I calculated the formation energy and volume per atom of 11 crystals with the Heusler structure with PET-OMat-S, using UPET, and put the results in the table below. I didn't compute the mean atomic mass. It is simply worked out from the formula.

```
crystal  formation energy (eV/atom)  volume per atom (Å³)  mean atomic mass (u)
LiAl2Ni                       -0.48                  12.7                 29.90
Li2InCu                       -0.14                  15.6                 48.06
MnAlNi2                       -0.42                  12.0                 49.83
AlFeCo2                       -0.36                  11.5                 50.17
Al2NiRu                       -0.68                  12.8                 53.43
ZrAlCu2                       -0.36                  15.2                 61.32
Zr2TiAl                       -0.15                  19.9                 64.32
ZnCu2Ge                        0.09                  13.9                 66.28
MnCu2Sb                        0.21                  15.7                 75.95
NdSmMg2                       -0.11                  28.9                 85.80
Cu2AgSn                        0.05                  16.1                 88.42
```

In general, the mean atomic mass and the volume per atom go up together here. Where the mean atomic mass is higher, the volume per atom tends to be larger too. I'd point to Al2NiRu and Li2InCu as one exception. The mean atomic mass is 53.43 u for Al2NiRu and 48.06 u for Li2InCu, while the volume per atom is 12.8 Å³ for Al2NiRu and 15.6 Å³ for Li2InCu, so the volume per atom of Al2NiRu is smaller despite its higher mean atomic mass. I also see this with AlFeCo2 compared to LiAl2Ni. The mean atomic mass of AlFeCo2 is higher, 50.17 u against 29.90 u, while its volume per atom is smaller, 11.5 Å³ against 12.7 Å³.